Calculated bulk modulus and band gap of crystals of two elements

For each of 12 crystals of two elements, the bulk modulus and band gap were calculated using r2SCAN+D3(BJ) as implemented in the unnamed plane-wave code, and the results are collected in the following table.

\begin{tabular}{lrrr}
\hline
crystal & structure & bulk modulus (GPa) & band gap (eV) \\
\hline
CdS & wurtzite & 62.76 & 1.67 \\
ZnS & P6\_222 & 90.08 & 2.24 \\
ThS3 & P2\_1/m & 34.86 & 2.23 \\
AuPt & P4/mmm & 220.63 & 0.00 \\
CdTe & wurtzite & 42.18 & 1.27 \\
Te5Se & C2 & 21.78 & 0.46 \\
P2Te3 & C2/m & 36.36 & 0.00 \\
Cu3Sn & Pmmn & 135.01 & 0.00 \\
CO2 & rutile & 9.29 & 7.29 \\
PdTe2 & CdI2 type & 63.09 & 0.00 \\
TiO2 & I4\_1/amd & 200.78 & 2.52 \\
TeSe & C2 & 21.81 & 0.59 \\
\hline
\end{tabular}

The bulk modulus and the band gap do not appear to be correlated in any obvious way for these crystals. The 5 crystals that contain tellurium have a mean band gap of 0.46 eV, compared with 2.28 eV for the remainder.